Table of formation energy and band gap for crystals that contain lithium

The values of formation energy and band gap shown here for 13 crystals that contain lithium come from PBE calculations carried out in Quantum ESPRESSO 7.5. The mean atomic mass depends only on the formula, so it is not an outcome of the calculations.

| crystal | structure | formation energy (eV/atom) | band gap (eV) | mean atomic mass (u) |
|---|---|---|---|---|
| NaLi3C2O6 | C2/m | −1.76 | 3.961 | 13.65 |
| Li2NbCr3O8 | R-3m | −2.20 | 0.318 | 27.91 |
| Li2HfF6 | P-31m | −3.48 | 7.655 | 34.04 |
| Li2NbVO6 | Amm2 | −2.37 | 2.196 | 25.37 |
| Na3LiBr2Cl2 | Cmm2 | −1.69 | 4.268 | 38.33 |
| LiAg2Sn | Heusler | −0.23 | 0.000 | 85.35 |
| LiCuH2 | P6_3/mmc | −0.03 | 0.000 | 18.13 |
| CaLiF3 | Cmcm | −3.35 | 6.662 | 20.80 |
| NaLiSc2F8 | P2/m | −3.50 | 5.974 | 22.65 |
| NaLiSe2 | P6_3/mmc | −0.84 | 0.196 | 46.97 |
| LiMn2InTe4 | I-42m | −0.40 | 1.127 | 92.75 |
| LiNiP | Pnma | −0.68 | 0.000 | 32.20 |
| Li2InN | Cmcm | −0.16 | 0.000 | 35.68 |

In this set, NaLiSc2F8 has the lowest formation energy, at −3.50 eV/atom, and LiCuH2 the highest formation energy, at −0.03 eV/atom. The band gap and the formation energy run roughly against each other in this table, in that a larger band gap usually comes with a lower formation energy. One exception is Na3LiBr2Cl2 against Li2NbCr3O8: Na3LiBr2Cl2 has the larger band gap (4.268 eV against 0.318 eV), yet its formation energy is higher, at −1.69 eV/atom compared with −2.20 eV/atom. Likewise, LiMn2InTe4 and NaLiSe2 do not follow the trend. The band gap of LiMn2InTe4 is larger, at 1.127 eV against 0.196 eV for NaLiSe2, yet the formation energy of LiMn2InTe4, −0.40 eV/atom, is higher than that of NaLiSe2, −0.84 eV/atom.